### Calculated work function and density of states near the Fermi level of films that contain molybdenum

All of the numbers in the following table come from calculations with PBEsol, run in VASP. They give the work function and density of states near the Fermi level of 17 films that contain molybdenum. Before these calculations, the crystal structures had already been relaxed with a different method, PBE.

```
crystal,crystal structure,film,work function (eV),DOS within 0.2 eV of the Fermi level (states/eV per atom)
HfMoN2(11-20),P-6m2,5.5 Å,3.6,0.26
Co2MoB4(001),Immm,12.4 Å,5.1,0.42
TiMoSi4(110),F222,8.2 Å,4.3,0.52
MoO2(001),P4_2/mnm,8.0 Å,4.1,0.58
CoMo2S4(100),C2/m,16.9 Å,3.9,0.60
MoN(11-20),WC type,8.6 Å,4.4,0.64
WMoSi4(100),Cmmm,6.8 Å,4.3,0.67
MoGe(001),P2_13,10.0 Å,4.3,0.70
NbW2Mo(010),Imm2,9.1 Å,4.7,0.71
MoP(11-20),WC type,14.6 Å,4.6,0.72
MoSi(001),P2_13,9.8 Å,4.2,0.73
TiMoC(11-20),P3m1,7.5 Å,3.6,0.79
WMo(010),Cmmm,9.0 Å,4.8,0.80
TaMo(010),Cmmm,9.3 Å,4.7,0.81
W2Mo(110),C2/m,9.0 Å,4.1,0.82
W3Mo(0001),R-3m,3.7 Å,4.1,1.06
WMo3Si8(010),Immm,3.9 Å,4.5,1.16
```

If we sort the table by density of states near the Fermi level, WMo3Si8(010) comes out on top with 1.16 states/eV per atom, and HfMoN2(11-20) sits at the bottom with 0.26 states/eV per atom. Knowing the density of states near the Fermi level of a crystal in this table does not tell us much about its work function, since the two show no clear relation here.